The table below lists the band gap and lattice parameter a of 9 crystals of space group I-42m that contain oxygen, all calculated with PBEsol in CP2K 2026.2.

| crystal | band gap (eV) | a (Å) |
|---|---|---|
| ZrHf2SnO8 | 3.54 | 5.057 |
| Hf3TiO8 | 3.38 | 4.979 |
| K3TaO8 | 3.02 | 6.800 |
| Cs3NbO8 | 2.81 | 7.432 |
| Rb3NbO8 | 2.77 | 7.108 |
| K3NbO8 | 2.74 | 6.821 |
| Na3NbO8 | 2.72 | 6.229 |
| Li3NbO8 | 2.27 | 5.647 |
| KHf2BiO6 | 2.01 | 5.671 |

In this table the lattice parameter a and the band gap show no clear relation to each other. Among the crystals that contain hafnium, 3 in number, the lattice parameter a averages 5.236 Å. The other crystals average 6.673 Å.

Calculated with PBEsol, band gaps are usually smaller than the measured ones.